Mean nearest-neighbour distance and c-axis product of resistivity and mean free path of crystals of two elements

Below are 15 crystals of two elements. Their mean nearest-neighbour distance and c-axis product of resistivity and mean free path were calculated with r2SCAN. The program was the unnamed code.

| crystal | structure | mean nearest-neighbour distance (Å) | c-axis product of resistivity and mean free path (×10⁻¹⁶ Ω m²) |
|---|---|---|---|
| NiRu | R-3m | 2.57 | 5.019 |
| Ti3Pd2 | I4/mmm | 2.66 | 19.444 |
| InAg2 | R-3m | 2.91 | 10.191 |
| CsO2 | I4/mmm | 1.87 | 8.230 |
| PtGe | wurtzite | 2.46 | 11.334 |
| TiCd | P4/nmm | 2.86 | 21.203 |
| Ti2Mo3 | R-3m | 2.68 | 10.208 |
| SnAs | I4mm | 2.70 | 93.954 |
| IrRu5 | R32 | 2.65 | 4.380 |
| Si2N | rutile | 1.62 | 11.526 |
| Ti2N | rutile | 2.07 | 7.396 |
| Al5W | R32 | 2.71 | 18.128 |
| W3N2 | R-3m | 2.17 | 31.020 |
| Ag2Pt | CdI2 type | 2.82 | 15.503 |
| ScTa5 | P-62m | 2.93 | 8.707 |

SnAs has the largest c-axis product of resistivity and mean free path, with 93.954 ×10⁻¹⁶ Ω m². IrRu5 has the smallest, with 4.380 ×10⁻¹⁶ Ω m². Sort the crystals by mean nearest-neighbour distance. The c-axis product of resistivity and mean free path then follows no clear trend.